### Crystals that contain tantalum: minimum optical phonon frequency, elastic constant C44 and elastic constant C12 from calculations

The table below lists 10 crystals that contain tantalum with their minimum optical phonon frequency, elastic constant C44 and elastic constant C12. All of these values come from PET-OMAD-S calculations run in UPET.

<table>
<tr><th>crystal</th><th>min. optical phonon at Γ (cm⁻¹)</th><th>C44 (GPa)</th><th>C12 (GPa)</th></tr>
<tr><td>TaNbC2 (P4/mmm)</td><td>132</td><td>100.3</td><td>265</td></tr>
<tr><td>Ta2NbP3 (P-6m2)</td><td>121</td><td>183.4</td><td>114</td></tr>
<tr><td>TiTaV2Ge2 (P4mm)</td><td>97</td><td>68.5</td><td>202</td></tr>
<tr><td>TaNb4N5 (R-3m)</td><td>83</td><td>212.3</td><td>215</td></tr>
<tr><td>HfTa4C5 (R-3m)</td><td>78</td><td>214.0</td><td>163</td></tr>
<tr><td>ZrTa3Al2C2 (P3m1)</td><td>62</td><td>127.8</td><td>84</td></tr>
<tr><td>ZrTaCu2 (P-6m2)</td><td>56</td><td>47.0</td><td>143</td></tr>
<tr><td>Cs2TaBiS6 (Fm-3m)</td><td>-75</td><td>7.6</td><td>17</td></tr>
<tr><td>Ba2YTaO6 (Fm-3m)</td><td>-89</td><td>62.8</td><td>68</td></tr>
<tr><td>Li2TaNbO6 (P4/m)</td><td>-179</td><td>63.0</td><td>112</td></tr>
</table>

The minimum optical phonon frequency spans from -179 cm⁻¹ for Li2TaNbO6 up to 132 cm⁻¹ for TaNbC2. The elastic constant C12 and the minimum optical phonon frequency mostly go up together here. Where the elastic constant C12 is higher, the minimum optical phonon frequency is usually higher too.

TaNb4N5 and Ta2NbP3 go against the trend. TaNb4N5 has the higher elastic constant C12 of the two (215 GPa versus 114 GPa), but its minimum optical phonon frequency of 83 cm⁻¹ is lower than the 121 cm⁻¹ we get for Ta2NbP3. For Ta2NbP3 and Li2TaNbO6 the elastic constant C12 is almost equal, 114 GPa versus 112 GPa. The minimum optical phonon frequency is not: 121 cm⁻¹ versus -179 cm⁻¹.

Look at the signs first. Imaginary phonon frequencies get printed as negative numbers, so a minus sign in this table means the crystal isn't stable in this arrangement.